The following 11 point defects in crystals that contain nitrogen were calculated with PBEsol, using VASP 6.6.1. For each crystal the table shows the defect formation energy, density of states near the Fermi level and maximum shift of a host atom.

| crystal | crystal structure | defect | defect formation energy (eV) | DOS within 0.4 eV of the Fermi level (states/eV per atom) | max. shift of a host atom (Å) |
|---|---|---|---|---|---|
| ZrHfTiN3 | P2/m | Hf-on-Zr antisite, cell of 24 atoms | −0.108 | 0.34 | 0.03 |
| ZrN | NiAs type | Zr vacancy, +0.8% biaxial strain in the (0001) plane, cell of 35 atoms | 4.723 | 0.27 | 0.12 |
| Al2PN | R-3m | N vacancy, cell of 27 atoms | 3.732 | 0.32 | 0.12 |
| HfTi3N4 | R-3m | Ti vacancy (site 2 of 2), cell of 31 atoms | 3.984 | 0.37 | 0.08 |
| Nb2CN | R-3m | C-on-N antisite, cell of 28 atoms | 1.249 | 0.35 | 0.04 |
| HfTiNbN3 | I4mm | Nb-on-Ti antisite, cell of 30 atoms | 1.315 | 0.35 | 0.08 |
| ZrHfN2 | P-3m1 | N interstitial, cell of 33 atoms | 2.915 | 0.25 | 0.66 |
| Zr3Hf3Al2N2 | Amm2 | Hf-on-Zr antisite (14-fold site), cell of 30 atoms | 0.046 | 0.53 | 0.02 |
| Zr6CN5 | Cmmm | Zr vacancy (site 3 of 4), cell of 23 atoms | 4.848 | 0.21 | 0.10 |
| WN | NiAs type | H interstitial, cell of 37 atoms | 1.879 | 0.40 | 0.08 |
| HfN | NiAs type | Hf vacancy, +1% biaxial strain in the (0001) plane, cell of 35 atoms | 4.082 | 0.24 | 0.11 |

The defect formation energy is highest for the Zr vacancy in Zr6CN5 (4.848 eV) and lowest for the Hf-on-Zr antisite in ZrHfTiN3 (−0.108 eV). The maximum shift of a host atom and the defect formation energy tend to go together in this table: a larger maximum shift of a host atom usually comes with a higher defect formation energy. Compare the N interstitial in ZrHfN2 with the Zr vacancy in Zr6CN5. Although the N interstitial in ZrHfN2 has the larger maximum shift of a host atom (0.66 Å versus 0.10 Å), its defect formation energy of 2.915 eV is lower than the 4.848 eV of the Zr vacancy in Zr6CN5. For the defects, two points apply: they are neutral, and their energies are for atoms exchanged with the pure elements.